## Computed density of states near the Fermi level and work function of films with (11-20) faces

All 9 films with (11-20) faces in the table were run through GPAW with revPBE to obtain their density of states near the Fermi level and work function. Before these calculations, all crystal structures had been relaxed with PBEsol.

| crystal | crystal structure | film | DOS within 0.2 eV of the Fermi level (states/eV per atom) | work function (eV) |
|---|---|---|---|---|
| TaSiC2(11-20) | – | 10 Å, Ta at the surface | 0.2 | 3.903 |
| Si13Ge2C5(11-20) | – | 8 Å, Ge at the surface | 0.3 | 4.268 |
| PtSn(11-20) | NiAs type | 6.2 Å | 0.4 | 4.440 |
| CdSiP2(11-20) | R3m | 5.9 Å | 0.5 | 5.078 |
| LiMoO2(11-20) | R-3m | 4.1 Å | 0.5 | 2.862 |
| Ta2BP(11-20) | – | 8 Å, B at the surface | 0.5 | 4.267 |
| Ta10Ga2B3P5(11-20) | – | 8 Å, Ga at the surface | 0.6 | 4.606 |
| FeCo3(11-20) | P-6m2 | 3.7 Å | 1.1 | 3.052 |
| IrRu(11-20) | WC type | 9.5 Å | 1.4 | 4.569 |

At the top of the range sits CdSiP2(11-20), with a work function of 5.078 eV. LiMoO2(11-20) is at the bottom with 2.862 eV. Plotted against each other, work function and density of states near the Fermi level scatter without a clear trend in this set. The 3 crystals that contain phosphorus have a mean work function of 4.650 eV, against 3.849 eV for the rest. Similar work function does not mean similar density of states near the Fermi level here. Ta10Ga2B3P5(11-20) (4.606 eV) and IrRu(11-20) (4.569 eV) reach 0.6 states/eV per atom and 1.4 states/eV per atom respectively.